We calculate the Poisson's ratio, density and heat capacity at 300 K of 10 crystals with the half-Heusler structure with PBEsol, using VASP 6.6.1, and collect the results below.

| crystal | Poisson's ratio | density (g/cm³) | isobaric heat capacity at 300 K (J/(K·mol of atoms)) |
|---|---|---|---|
| LiInSn | 0.255 | 5.357 | 24.3 |
| YPtBi | 0.300 | 11.142 | 24.6 |
| MgAgSb | 0.349 | 6.224 | 24.8 |
| MgPdSb | 0.339 | 6.816 | 24.4 |
| ZrPtGe | 0.321 | 10.333 | 23.8 |
| NaLiS | 0.325 | 1.769 | 23.5 |
| AlCuAg | 0.457 | 6.646 | 24.4 |
| LiInSi | 0.192 | 4.183 | 22.8 |
| LiInGe | 0.199 | 5.190 | 23.8 |
| ZrRuSb | 0.352 | 8.460 | 25.0 |

Crystals with a higher Poisson's ratio mostly have a higher heat capacity at 300 K as well. NaLiS and LiInSn go the other way. NaLiS has the higher Poisson's ratio, 0.325 against 0.255, and still its heat capacity at 300 K is lower, 23.5 J/(K·mol of atoms) against 24.3 J/(K·mol of atoms). Down the group, the heat capacity at 300 K grows steadily: LiInSi 22.8 J/(K·mol of atoms), LiInGe 23.8 J/(K·mol of atoms), LiInSn 24.3 J/(K·mol of atoms). Crystals that contain lithium, 4 in all, average 23.6 J/(K·mol of atoms) in heat capacity at 300 K, against 24.5 J/(K·mol of atoms) for the remainder. ZrRuSb has the highest heat capacity at 300 K in the table, at 25.0 J/(K·mol of atoms), and LiInSi the lowest, at 22.8 J/(K·mol of atoms).